## Boron-doped crystals: substitution energy, change in volume per atom, distance to the site's neighbours and maximum gap near the Fermi level

The table below lists the substitution energy, change in volume per atom, distance to the site's neighbours and maximum gap near the Fermi level of 11 boron-doped crystals, all of which I calculated with LDA in VASP.

```
crystal     crystal structure                     defect  substitution energy (eV)  change in volume (%)  mean distance to neighbours (Å)  max. gap near the Fermi level (eV)
IrSbS                  Pmn2_1  B-doped, cell of 24 atoms                       3.4                  -1.3                            2.384                                0.22
ZnCdTe2                 P-4m2  B-doped, cell of 32 atoms                       3.4                  -1.6                            2.344                                0.71
GeO2                 P4_2/mnm  B-doped, cell of 24 atoms                       2.3                   0.0                            1.962                                2.20
Si4SnC5                  P3m1  B-doped, cell of 40 atoms                       1.7                   1.0                            1.951                                1.09
SiGeO4                   Cmmm  B-doped, cell of 24 atoms                       1.8                  -0.4                            1.928                                3.56
Si2GeSn3N8                 Pm  B-doped, cell of 28 atoms                       3.0                   0.4                            1.780                                1.53
SiC               zinc blende  B-doped, cell of 54 atoms                       2.5                  -1.2                            1.746                                1.26
Si3Ge3N8                  P-6  B-doped, cell of 28 atoms                       2.9                  -2.4                            1.602                                3.43
Si3N4                    P31c  B-doped, cell of 28 atoms                       2.7                  -2.8                            1.590                                4.54
La2Si3O9               P6_3/m  B-doped, cell of 28 atoms                       3.6                  -3.3                            1.461                                4.08
SiO2                 P4_12_12  B-doped, cell of 24 atoms                       4.0                  -6.4                            1.446                                5.43
```

The largest change in volume per atom in the table belongs to B-doped Si4SnC5 (1.0 %), the smallest to B-doped SiO2 (-6.4 %). A larger change in volume per atom mostly goes with a lower substitution energy in this table. The tendency does not hold for B-doped IrSbS and B-doped Si3N4: with -1.3 % the change in volume per atom of B-doped IrSbS is larger than the -2.8 % of B-doped Si3N4, while the substitution energy of B-doped IrSbS, 3.4 eV, is higher than that of B-doped Si3N4, 2.7 eV.

All defects here are neutral. Their energies refer to atoms exchanged with the pure elements.